The ionisation energy, electron affinity and minimum direct gap of films with (11-20) faces

Here we compare 14 films with (11-20) faces by their ionisation energy, electron affinity and minimum direct gap. The values are not measured but calculated, with rSCAN in GPAW. The calculations use structures that had previously been relaxed with PBE.

```
crystal          crystal structure                     film  ionisation energy (eV)  electron affinity (eV)  minimum direct gap (eV)
Al5In2N7(11-20)                  –  11 Å, In at the surface                    5.28                   3.704                    1.636
Ga2AsN(11-20)                 P3m1                    7.3 Å                    5.26                   4.510                    0.762
AlP(11-20)                wurtzite                   11.7 Å                    6.10                   3.900                    2.195
GaCuTe2(11-20)                R-3m                    4.0 Å                    5.42                   3.932                    1.704
AlBN2(11-20)                   R3m                    8.6 Å                    5.31                   2.336                    3.015
ZnCdSe2(11-20)                 R3m                    6.3 Å                    6.01                   4.012                    1.997
BeTe(11-20)               wurtzite                   14.0 Å                    5.57                   3.082                    2.654
AlB2SbP2(11-20)               P3m1                    7.2 Å                    5.13                   4.608                    0.825
CaGa2Sb2(11-20)               R-3m                    4.4 Å                    4.50                   3.480                    1.221
InBP2(11-20)                   R3m                    7.4 Å                    5.22                   4.467                    0.958
Cd2TeS(11-20)                  R3m                    8.9 Å                    5.88                   4.170                    1.705
GaAlSb2(11-20)                 R3m                   11.0 Å                    4.96                   4.145                    0.857
AlN(11-20)                       –  11 Å, Al at the surface                    6.07                   2.610                    3.463
SnGeSiC(11-20)                 R3m                    7.5 Å                    4.73                   4.409                    0.426
```

The highest ionisation energy in the table belongs to AlP(11-20), at 6.10 eV, and the lowest to CaGa2Sb2(11-20), at 4.50 eV. There is a tendency for minimum direct gap and ionisation energy to go together: a larger minimum direct gap generally comes with a higher ionisation energy.

An exception is CaGa2Sb2(11-20): its minimum direct gap is larger than that of Ga2AsN(11-20) (1.221 eV against 0.762 eV), yet its ionisation energy is lower (4.50 eV against 5.26 eV). The comparison of AlBN2(11-20) with ZnCdSe2(11-20) provides a further case. For AlBN2(11-20) the minimum direct gap is 3.015 eV, which is larger than the 1.997 eV found for ZnCdSe2(11-20), and yet the ionisation energy of AlBN2(11-20), at 5.31 eV, is lower than that of ZnCdSe2(11-20), at 6.01 eV. The mean ionisation energy is 4.86 eV for the 3 crystals that contain antimony and 5.53 eV for the rest of the table.